The following table gives calculated values of surface energy, mean nearest-neighbour distance and ionisation energy for 17 films with (11-20) faces. The calculations were carried out in GPAW 26.7.0 at the PBE level.

| crystal | crystal structure | film | surface energy (J/m²) | mean nearest-neighbour distance (Å) | ionisation energy (eV) |
|---|---|---|---|---|---|
| Li3P(11-20) | P6_3/mmc | 6.3 Å | 0.774 | 2.42 | 4.1 |
| BaAg2S2(11-20) | P-3m1 | 8.8 Å | 0.391 | 2.67 | 4.1 |
| TiSiC2(11-20) | R3m | 9.6 Å | 1.868 | 1.90 | 4.2 |
| WSiN2(11-20) | P3m1 | 4.3 Å | 2.076 | 1.85 | 4.2 |
| SnPbTe3(11-20) | R3m | 8.7 Å | 0.153 | 2.91 | 4.3 |
| AlCuO2(11-20) | P6_3/mmc | 4.3 Å | 1.358 | 1.82 | 4.7 |
| GeTe(11-20) | R3m | 8.5 Å | 0.204 | 2.81 | 4.8 |
| Si6GeC(11-20) | P3m1 | 7.4 Å | 0.690 | 2.17 | 5.0 |
| SiSnC2(11-20) | P3m1 | 6.7 Å | 1.609 | 1.94 | 5.1 |
| In2AsP(11-20) | R3m | 8.6 Å | 0.496 | 2.58 | 5.1 |
| Cs2IF(11-20) | R-3m | 4.8 Å | 0.042 | 3.06 | 5.1 |
| ZnGeN2(11-20) | P3m1 | 8.0 Å | 1.066 | 1.88 | 5.2 |
| ZnCdTe2(11-20) | R3m | 6.8 Å | 0.222 | 2.68 | 5.3 |
| Cd2SeS(11-20) | R-3m | 4.0 Å | 0.305 | 2.53 | 5.4 |
| ZnTe(11-20) | wurtzite | 4.3 Å | 0.173 | 2.59 | 5.6 |
| LiAlS2(11-20) | R3m | 9.5 Å | 0.311 | 2.23 | 5.9 |
| BaSrF4(11-20) | R-3m | 4.3 Å | 0.376 | 2.45 | 6.9 |

The surface energy and the mean nearest-neighbour distance broadly move in opposite directions, so that crystals whose surface energy is higher usually have a smaller mean nearest-neighbour distance. Not all crystals follow the trend, as BaAg2S2(11-20) and Cd2SeS(11-20) show. The surface energy is higher for BaAg2S2(11-20) (0.391 J/m² versus 0.305 J/m²), but the mean nearest-neighbour distance of BaAg2S2(11-20), 2.67 Å, is larger than that of Cd2SeS(11-20), 2.53 Å.

Another exception is found when In2AsP(11-20) is compared with LiAlS2(11-20). With 0.496 J/m² against 0.311 J/m², In2AsP(11-20) has the higher surface energy of the two, yet its mean nearest-neighbour distance is larger, namely 2.58 Å as opposed to 2.23 Å for LiAlS2(11-20). At the upper end of the surface energy values stands WSiN2(11-20) with 2.076 J/m², and at the lower end stands Cs2IF(11-20) with 0.042 J/m². Splitting the table into the 4 crystals that contain silicon and the rest, we obtain mean surface energy values of 1.561 J/m² and 0.452 J/m², respectively.